Worked example with lanthanum-doped crystals and their distance to the site's neighbours, substitution energy, change in volume per atom and maximum gap near the Fermi level

Each row of the table below is one of 11 lanthanum-doped crystals. The columns give the distance to the site's neighbours, substitution energy, change in volume per atom and maximum gap near the Fermi level, which we calculated with r2SCAN in the unnamed code.

```
crystal,crystal structure,defect,mean distance to neighbours (Å),substitution energy (eV),change in volume (%),max. gap near the Fermi level (eV)
Ba3P4,Fdd2,"La-doped, cell of 28 atoms",3.17,0.0,-2.002,0.6
ThPdSn,half-Heusler,"La-doped, cell of 24 atoms",3.01,0.2,0.428,0.4
Y3TaO7,Cmcm,"La-doped, cell of 44 atoms",2.55,-0.1,1.131,4.1
ThSiO4,I4_1/amd,"La-doped, cell of 48 atoms",2.48,4.0,0.570,5.6
ThGeO4,I4_1/amd,"La-doped, cell of 36 atoms",2.48,4.0,0.589,4.5
ScTaO4,C2/c,"La-doped, cell of 24 atoms",2.43,0.4,6.085,4.3
YCuO2,R-3m,"La-doped, cell of 28 atoms",2.42,0.6,2.471,2.9
Sc2O3,C2/m,"La-doped, cell of 30 atoms",2.38,1.8,4.415,4.1
ZrO2,I4_1/amd,"La-doped, cell of 54 atoms",2.32,4.2,2.204,4.1
Mg2Zn3CdO6,Cm,"La-doped, cell of 36 atoms",2.27,-0.2,4.442,1.6
MgZn2O3,Pmm2,"La-doped, cell of 48 atoms",2.27,0.1,3.234,1.8
```

Of all the crystals, La-doped ScTaO4 had the largest change in volume per atom (6.085 %), while La-doped Ba3P4 had the smallest (-2.002 %). The distance to the site's neighbours and the change in volume per atom tended to move in opposite directions. Crystals whose distance to the site's neighbours was larger mostly had a change in volume per atom that was smaller. The trend did not hold for every pair. La-doped ScTaO4 had the larger distance to the site's neighbours (2.43 Å against 2.32 Å), yet its change in volume per atom (6.085 %) was larger than that of La-doped ZrO2 (2.204 %). The mean change in volume per atom was 0.529 % for the 3 crystals that contain thorium and 2.748 % for all the others. We compared La-doped ScTaO4 and La-doped YCuO2, which had nearly the same distance to the site's neighbours: 2.43 Å and 2.42 Å. Their change in volume per atom came out clearly different, at 6.085 % and 2.471 %. The defect energies were for neutral defects, with atoms exchanged with the pure elements.